### Calculated band gap and effective hole mass across crystals of space group R3m

We calculated the band gap and effective hole mass of 15 crystals of space group R3m. The method was mBJ, and the program was VASP 6.6.1. The results fill the table below. The atom positions and cell shapes come from an earlier relaxation with PBEsol. No calculation went into the mean atomic mass. The formula determines it.

```json
[
  {"crystal": "MgScGaO4", "band gap (eV)": 5.34, "mean atomic mass (u)": 29, "hole mass (mₑ)": 1.68},
  {"crystal": "LuScO3", "band gap (eV)": 4.57, "mean atomic mass (u)": 54, "hole mass (mₑ)": 1.12},
  {"crystal": "ScGaO3", "band gap (eV)": 4.18, "mean atomic mass (u)": 33, "hole mass (mₑ)": 0.98},
  {"crystal": "ZnS", "band gap (eV)": 3.84, "mean atomic mass (u)": 49, "hole mass (mₑ)": 0.58},
  {"crystal": "ScZn3InO6", "band gap (eV)": 3.01, "mean atomic mass (u)": 41, "hole mass (mₑ)": 1.58},
  {"crystal": "ZnSe", "band gap (eV)": 2.89, "mean atomic mass (u)": 72, "hole mass (mₑ)": 0.43},
  {"crystal": "Zn2Cd3Se2S3", "band gap (eV)": 2.63, "mean atomic mass (u)": 72, "hole mass (mₑ)": 0.48},
  {"crystal": "ZnTe", "band gap (eV)": 2.57, "mean atomic mass (u)": 96, "hole mass (mₑ)": 0.33},
  {"crystal": "Al5As3P2", "band gap (eV)": 2.10, "mean atomic mass (u)": 42, "hole mass (mₑ)": 0.37},
  {"crystal": "ZrSiC2", "band gap (eV)": 1.50, "mean atomic mass (u)": 36, "hole mass (mₑ)": 0.74},
  {"crystal": "AlBAsN", "band gap (eV)": 1.15, "mean atomic mass (u)": 32, "hole mass (mₑ)": 0.33},
  {"crystal": "CuSbS2", "band gap (eV)": 0.99, "mean atomic mass (u)": 62, "hole mass (mₑ)": 0.35},
  {"crystal": "Zr2NiPtSn2", "band gap (eV)": 0.75, "mean atomic mass (u)": 112, "hole mass (mₑ)": 0.61},
  {"crystal": "ZnPbSeS", "band gap (eV)": 0.74, "mean atomic mass (u)": 96, "hole mass (mₑ)": 0.34},
  {"crystal": "Li4CuAuSb2", "band gap (eV)": 0.33, "mean atomic mass (u)": 66, "hole mass (mₑ)": 0.15}
]
```

As a rule, the band gap goes up with the effective hole mass. It is a tendency, not a law. Zr2NiPtSn2 and ZnTe go against the trend. The effective hole mass is 0.61 mₑ for Zr2NiPtSn2 and 0.33 mₑ for ZnTe. But the band gap is 0.75 eV for Zr2NiPtSn2 and 2.57 eV for ZnTe, so it is smaller for Zr2NiPtSn2.